The density, mean nearest-neighbour distance and formation energy of 10 crystals that contain gallium have been calculated with PBE+D3, using CP2K 2026.2. The results are collected in the following table. The values of mean atomic mass were obtained from the formula, not from the calculations.

| crystal | structure | density (g/cm³) | mean nearest-neighbour distance (Å) | mean atomic mass (u) | formation energy (eV/atom) |
|---|---|---|---|---|---|
| Al2Ga3Sb3As2 | R3m | 4.788 | 2.5664 | 78 | -0.261 |
| Ga6As3P2N | P31m | 4.932 | 2.2417 | 60 | -0.329 |
| AlGaIn2As4 | P-4m2 | 4.994 | 2.5326 | 78 | -0.310 |
| LiGaS2 | P-3m1 | 3.584 | 2.5067 | 35 | -1.032 |
| GaIn2Sb3 | C222_1 | 5.456 | 2.7490 | 111 | -0.133 |
| Ga3InAs4 | Amm2 | 5.207 | 2.5022 | 78 | -0.315 |
| AlGaH6 | Imma | 1.785 | 1.7283 | 13 | 0.126 |
| AlGaPN | P3m1 | 3.728 | 2.0760 | 35 | -0.437 |
| Ga3Sb2As | P3m1 | 5.279 | 2.5809 | 88 | -0.216 |
| Ga4SbAs3 | Amm2 | 5.189 | 2.5026 | 78 | -0.294 |

Of all entries, GaIn2Sb3 has the largest mean nearest-neighbour distance, at 2.7490 Å, while AlGaH6 has the smallest, at 1.7283 Å. A tendency is seen for the mean nearest-neighbour distance to rise with the mean atomic mass: a higher mean atomic mass mostly goes with a larger mean nearest-neighbour distance. An exception is found in Ga3InAs4 and LiGaS2: the mean atomic mass of Ga3InAs4 is higher (78 u against 35 u), yet its mean nearest-neighbour distance is smaller (2.5022 Å against 2.5067 Å).